# Density and minimum direct gap of crystals that contain antimony

Calculated data: density and minimum direct gap of 10 crystals that contain antimony. Method: r2SCAN. Program: VASP 6.6.1. Unlike the other columns, the mean atomic mass is derived from the formula.

| crystal | density (g/cm³) | minimum direct gap (eV) | mean atomic mass (u) |
|---|---|---|---|
| CsSb (P2_12_12_1) | 4.37 | 0.79 | 127 |
| Sb2Se3 (P2_1/m) | 5.36 | 0.44 | 96 |
| AlGa5Sb6 (Cm) | 5.28 | 0.42 | 92 |
| Al2GaInSb3As (Pm) | 4.88 | 0.42 | 85 |
| Ga5SbAs3P (Cm) | 5.17 | 0.77 | 73 |
| Ge2BiSbS5 (Cm) | 4.76 | 0.59 | 71 |
| Al6Sb3As2P (P3m1) | 3.82 | 0.84 | 59 |
| B5SbAs4 (R3m) | 5.41 | 1.89 | 48 |
| Al5SbAsP3 (R3m) | 3.12 | 1.10 | 42 |
| B5SbAsP3 (R3m) | 4.28 | 1.73 | 34 |

The mean minimum direct gap is 1.12 eV over the 6 crystals that contain arsenic. Over the others it is 0.56 eV. The minimum direct gap mostly runs against the mean atomic mass. A higher mean atomic mass tends to mean a smaller minimum direct gap. Compare CsSb with Al2GaInSb3As. CsSb has the higher mean atomic mass (127 u against 85 u), but its minimum direct gap is larger (0.79 eV against 0.42 eV).